Minimum direct gap and ionisation energy across films with (11-20) faces

For 9 films with (11-20) faces, we calculated the minimum direct gap and ionisation energy with HSE06@PBE in GPAW 26.7.0, and the results are gathered in the table below. Before these calculations, the structures were relaxed with a different method, r2SCAN.

```
crystal         crystal structure    film  minimum direct gap (eV)  ionisation energy (eV)
MgS2(11-20)                  R-3m   5.9 Å                     2.39                     5.5
GaAlP2(11-20)                P3m1   7.7 Å                     2.68                     6.1
GaP(11-20)               wurtzite   3.8 Å                     2.81                     6.2
KClO3(11-20)                  R3m  14.3 Å                     6.93                     7.4
AlAs(11-20)              wurtzite   6.0 Å                     2.12                     5.9
Zn2TeSe(11-20)               P3m1   8.4 Å                     2.73                     6.0
MgZnO2(11-20)                P3m1   8.2 Å                     3.90                     7.2
AlInO3(11-20)                 R3c   7.7 Å                     3.32                     7.8
MgSe(11-20)              wurtzite  10.5 Å                     3.75                     6.8
```

Crystals with a higher ionisation energy mostly have a larger minimum direct gap as well, although this is a tendency rather than a strict rule. Not every pair follows this. Although AlInO3(11-20) has a higher ionisation energy than MgZnO2(11-20) (7.8 eV against 7.2 eV), its minimum direct gap is smaller (3.32 eV against 3.90 eV). If we separate out the 3 crystals that contain oxygen, their minimum direct gap averages 4.72 eV. For the rest, the average is 2.75 eV. The minimum direct gap ranges from 2.12 eV for AlAs(11-20) up to 6.93 eV for KClO3(11-20).